# Results for point defects in crystals that contain silicon: outward shift of the neighbours and density of states near the Fermi level

For 12 point defects in crystals that contain silicon, the outward shift of the neighbours and density of states near the Fermi level were calculated with r2SCAN using VASP 6.6.1. The results are collected in the following table.

```
crystal,crystal structure,defect,mean outward shift of neighbours (Å),DOS within 0.4 eV of the Fermi level (states/eV per atom)
YRu2Si2,I4/mmm,"Y-on-Ru antisite, cell of 25 atoms",0.28,0.502
WSiC2,P3m1,"W-on-Si antisite (site 1 of 2), cell of 32 atoms",0.10,0.313
Si4Ge3C,R3m,"Ge-on-Si antisite (site 3 of 4), cell of 32 atoms",0.05,0.074
Pt8Si3Ge,C2/m,"Ge-on-Pt antisite (next to 2 Ge, 6 Pt and 2 Si), cell of 24 atoms",0.02,0.341
W3MoSi8,Cmmm,"Mo-on-W antisite (site 1 of 2), cell of 36 atoms",0.00,0.096
TaMo2Si2C5,P3m1,"C vacancy (site 2 of 5), cell of 39 atoms",-0.02,0.459
NbSi2,P6_222,"Nb vacancy, cell of 26 atoms",-0.06,0.306
Nb2MoSi6,C222,"Mo vacancy, cell of 35 atoms",-0.07,0.314
HfTi3Si8,Amm2,"Ti vacancy (site 2 of 2), cell of 35 atoms",-0.09,0.248
Zr2TiPtSi4,Pm,"Pt vacancy, cell of 31 atoms",-0.17,0.472
Si3C,P3m1,"C-on-Si antisite (site 3 of 9), cell of 36 atoms",-0.33,0.172
Si5Sn,P3m1,"Sn vacancy (site 1 of 2), cell of 35 atoms",-0.65,0.156
```

The outward shift of the neighbours ranges from −0.65 Å for the Sn vacancy in Si5Sn to 0.28 Å for the Y-on-Ru antisite in YRu2Si2. Knowledge of the density of states near the Fermi level of a crystal in this table gives little indication of its outward shift of the neighbours.